Using GPAW with PBE, we calculated the elastic constant C33 and mean nearest-neighbour distance of 8 elemental crystals. The table summarizes the values.

| crystal | C33 (GPa) | mean nearest-neighbour distance (Å) |
|---|---|---|
| Si (R-3) | 136.54 | 2.3693 |
| Ta (P6/mmm) | 424.29 | 2.7326 |
| Te (P3_121) | 65.53 | 2.8840 |
| Sb (R-3m) | 35.28 | 2.9423 |
| Cd (R-3m) | 31.98 | 3.0148 |
| In (I4/mmm) | 36.09 | 3.3373 |
| Na (I4/mmm) | 8.57 | 3.6370 |
| Ca (I4/mmm) | 19.18 | 3.7992 |

In most cases, a larger mean nearest-neighbour distance goes together with a lower elastic constant C33. One exception: Ta has a larger mean nearest-neighbour distance than Si (2.7326 Å against 2.3693 Å), while the elastic constant C33 of Ta is higher (424.29 GPa against 136.54 GPa). At the upper end of the mean nearest-neighbour distance values is Ca, with 3.7992 Å. At the lower end is Si, with 2.3693 Å.